Listed in the table are the longitudinal speed of sound and formation energy of 8 crystals that contain zirconium, computed with SevenNet-l3i5 using the SevenNet 0.13.0 code. Calculations of this kind do not tell us whether all of these crystals can actually be made, and some of them exist only on paper.

```
crystal,structure,longitudinal speed of sound (km/s),formation energy (eV/atom)
ZrMoS8,P422,4.788,-0.512
Zr2CuPt,P4/mmm,4.074,-0.543
ZrHfGe2O6,P4/mmm,6.278,-2.029
ZrHfTi2Pb4O12,I4mm,4.114,-2.409
Zr2SiGeO8,I-4,7.730,-2.754
Ba2ZrNbO6,Fm-3m,6.377,-2.981
Zr4TiO10,R-3m,7.777,-3.165
ZrO2,I4_1/amd,6.984,-3.334
```

Of all the crystals in the table, Zr4TiO10 has the highest longitudinal speed of sound, at 7.777 km/s, and Zr2CuPt the lowest longitudinal speed of sound, at 4.074 km/s. A higher formation energy and a lower longitudinal speed of sound tend to go together in these crystals, even if not every crystal fits the pattern. Not every pair follows this pattern. Compare ZrMoS8 and Zr2CuPt: ZrMoS8 has the higher formation energy, −0.512 eV/atom to −0.543 eV/atom, and still its longitudinal speed of sound, 4.788 km/s, is higher than the 4.074 km/s of Zr2CuPt.